Below are calculated values for 7 crystals that contain sulfur. The table gives the bulk modulus, mean nearest-neighbour distance, shear modulus and Poisson's ratio, computed with PET-MAD-S 1.6+D3(BJ) in UPET 0.3.1.

```
crystal,structure,bulk modulus (GPa),mean nearest-neighbour distance (Å),shear modulus (GPa),Poisson's ratio
Mo4TeSe2S5,Pm,46,2.450,32.69,0.214
ZnCdSiS4,Imma,86,2.352,26.56,0.360
TiPt2Se4S2,Cm,40,2.438,22.23,0.264
Zn2Cd3Se2S3,R3m,61,2.451,19.38,0.356
BiSbTeS2,P2/m,37,2.781,18.31,0.286
ZnCd3TeS3,R3m,58,2.456,18.15,0.359
YAgS2,P3m1,66,2.555,17.04,0.381
```

The mean nearest-neighbour distance ranges from 2.352 Å for ZnCdSiS4 to 2.781 Å for BiSbTeS2. In general, a larger mean nearest-neighbour distance goes with a lower shear modulus. Mo4TeSe2S5 and ZnCdSiS4 break the tendency. With 2.450 Å, Mo4TeSe2S5 has a larger mean nearest-neighbour distance than ZnCdSiS4, which has 2.352 Å. Yet the shear modulus of Mo4TeSe2S5, 32.69 GPa, is higher than that of ZnCdSiS4, 26.56 GPa. Compare Mo4TeSe2S5 (mean nearest-neighbour distance 2.450 Å, shear modulus 32.69 GPa) with Zn2Cd3Se2S3 (mean nearest-neighbour distance 2.451 Å, shear modulus 19.38 GPa). The mean nearest-neighbour distances nearly match, the shear moduli do not.